For 8 crystals of space group R-3m that contain selenium, we calculated the formation energy, density and mean nearest-neighbour distance with mBEEF, using VASP, and collect the results here. The mean atomic mass column is taken from the formulas rather than computed.

```
crystal      mean atomic mass (u)  formation energy (eV/atom)  density (g/cm³)  mean nearest-neighbour distance (Å)
KInSe2                       78.0                       −0.93            4.664                               2.9280
Sc2GeTe2Se2                  82.2                       −0.61            4.362                               2.6709
Sn2SeS3                      68.8                       −0.40            4.582                               2.6008
InAgSe2                      95.2                       −0.33            6.901                               2.8117
InCuSe2                      84.1                       −0.23            6.868                               2.6973
InAuSe2                     117.4                       −0.14            8.897                               2.7838
GeBi2Te2Se2                 129.1                        0.08            7.784                               2.9042
GeSb2Te2Se2                 104.2                        0.10            6.647                               2.8871
```

Broadly, a higher mean atomic mass goes with a higher density in this set. Despite a mean atomic mass of 82.2 u, higher than the 78.0 u of KInSe2, Sc2GeTe2Se2 has a density of 4.362 g/cm³, which is lower than the 4.664 g/cm³ of KInSe2. More room per atom explains why Sc2GeTe2Se2 is less dense than KInSe2 despite its heavier atoms. The volume per atom is 31.311 Å³ for Sc2GeTe2Se2 and 27.756 Å³ for KInSe2. Down the group, the density rises at every step: InCuSe2 6.868 g/cm³, InAgSe2 6.901 g/cm³, InAuSe2 8.897 g/cm³. In this set, the density is highest for InAuSe2 (8.897 g/cm³) and lowest for Sc2GeTe2Se2 (4.362 g/cm³).